We calculated the formation energy and density of states near the Fermi level of 7 crystals of four elements with PBEsol, running VASP, and the values are set out in the table below. No calculation was needed for the mean atomic mass, which was obtained from the formula of each crystal.

| crystal | structure | formation energy (eV/atom) | DOS within 0.2 eV of the Fermi level (states/eV per atom) | mean atomic mass (u) |
|---|---|---|---|---|
| Y2NiSiS6 | P4/mmm | -0.923 | 0.4 | 46 |
| SrCdRuO4 | I4mm | -1.533 | 0.5 | 52 |
| ZrTi2WN4 | P-3m1 | -1.305 | 0.5 | 53 |
| Ti2TaRuSi4 | Pmmm | -0.471 | 0.7 | 61 |
| MgScTaAs | Pmmn | -0.095 | 0.7 | 81 |
| CoNiPt2Ge4 | Pm | -0.442 | 0.4 | 100 |
| CuAg4PdSn2 | Pm | -0.105 | 0.3 | 105 |

The formation energy ranged from -1.533 eV/atom for SrCdRuO4 to -0.095 eV/atom for MgScTaAs. Crystals with a higher formation energy tended to have a higher mean atomic mass as well. An exception was found in Y2NiSiS6 and SrCdRuO4. Although the formation energy was higher for Y2NiSiS6 (-0.923 eV/atom) than for SrCdRuO4 (-1.533 eV/atom), the mean atomic mass of Y2NiSiS6 was lower: 46 u against 52 u.